Consider the following 7 films that contain palladium. Their maximum atomic spin moment and work function were calculated using the unnamed plane-wave code at the PBE level, and the results are given in the table.

```
crystal       crystal structure                     film  max. spin moment of an atom (μB)  work function (eV)
Fe6CoPd(010)                  –   8 Å, Pd at the surface                              2.76               4.856
CoPd(100)                  C2/m                    4.4 Å                              2.04               4.942
NiPd5(10-10)              P-3m1                    7.2 Å                              0.96               4.953
NiPd(10-11)                R-3m                    4.6 Å                              0.88               4.976
Co2PdPt(110)               Pmmm                    6.5 Å                              2.06               5.051
Ni2PdPt(110)               Pmmm                    6.5 Å                              0.95               5.150
PdPtRh(0001)                  –  14 Å, Pt at the surface                              0.15               5.571
```

- Looking down the maximum atomic spin moment column, the values run from 0.15 μB for PdPtRh(0001) up to 2.76 μB for Fe6CoPd(010).
- Crystals with a larger maximum atomic spin moment tend, on the whole, to have a smaller work function.
- Compare Co2PdPt(110) with NiPd5(10-10): Co2PdPt(110) has the larger maximum atomic spin moment, 2.06 μB as against 0.96 μB, and yet its work function (5.051 eV) is larger than that of NiPd5(10-10) (4.953 eV).
- The 3 crystals that contain cobalt have a mean maximum atomic spin moment of 2.29 μB, while the others average 0.73 μB.